I ran PET-OMat-S calculations in UPET for 8 crystals of space group Pca2_1. The table gives their lattice parameter b and formation energy.

\begin{tabular}{lrr}
\hline
crystal & b (Å) & formation energy (eV/atom) \\
\hline
ZnSnN2 & 6.87 & 0.0520 \\
NiBiP & 5.85 & -0.0917 \\
MnPBr & 6.02 & -0.2051 \\
Al2SbAs & 8.46 & -0.2960 \\
NiAsP & 5.63 & -0.3032 \\
IrSbTe & 6.48 & -0.4070 \\
MgZnSe2 & 8.34 & -0.9752 \\
ZrSe2 & 6.46 & -1.2052 \\
\hline
\end{tabular}

ZnSnN2 comes out with the highest formation energy, 0.0520 eV/atom. At the other end is ZrSe2, with −1.2052 eV/atom. In this set, the lattice parameter b doesn't follow the formation energy in any clear direction.